Here we have calculated the volume per atom, formation energy and band gap for 9 crystals that contain bromine, using HSE06 as the method and the unnamed code as the program, and collected the results in a table. One column needs no calculation at all: the mean atomic mass comes straight from the formula of each crystal.

```
crystal               volume per atom (Å³)  formation energy (eV/atom)  mean atomic mass (u)  band gap (eV)
CsIBr2 (R-3m)                       42.590                       -1.12                   105           3.02
CsSnBr3 (Pnma)                      38.500                       -1.34                    98           3.18
Cs2Sn2Br5Cl (Pmc2_1)                37.803                       -1.36                    94           3.25
Cs4Sn4Br5Cl7 (Pm)                   35.791                       -1.43                    83           3.61
Cs4Sn4BrCl11 (Pm)                   33.893                       -1.49                    74           3.81
CoPtBr6 (R-3)                       25.660                       -0.54                    92           1.94
Ca2AuBrO2 (R-3m)                    19.997                       -2.12                    65           4.07
InBi2BrO4 (P4/mmm)                  16.822                       -1.28                    85           2.52
InSb2BrO4 (P4/mmm)                  15.708                       -1.28                    63           1.85
```

Of all the crystals listed, CsIBr2 has the largest volume per atom (42.590 Å³) and InSb2BrO4 the smallest (15.708 Å³). There is a clear trend between the volume per atom and the mean atomic mass. On the whole, the crystals with a larger volume per atom also show a higher mean atomic mass. The comparison of Cs4Sn4Br5Cl7 with CoPtBr6 goes against the trend. Although Cs4Sn4Br5Cl7 has the larger volume per atom of the two, 35.791 Å³ rather than 25.660 Å³, its mean atomic mass is lower: 83 u against 92 u.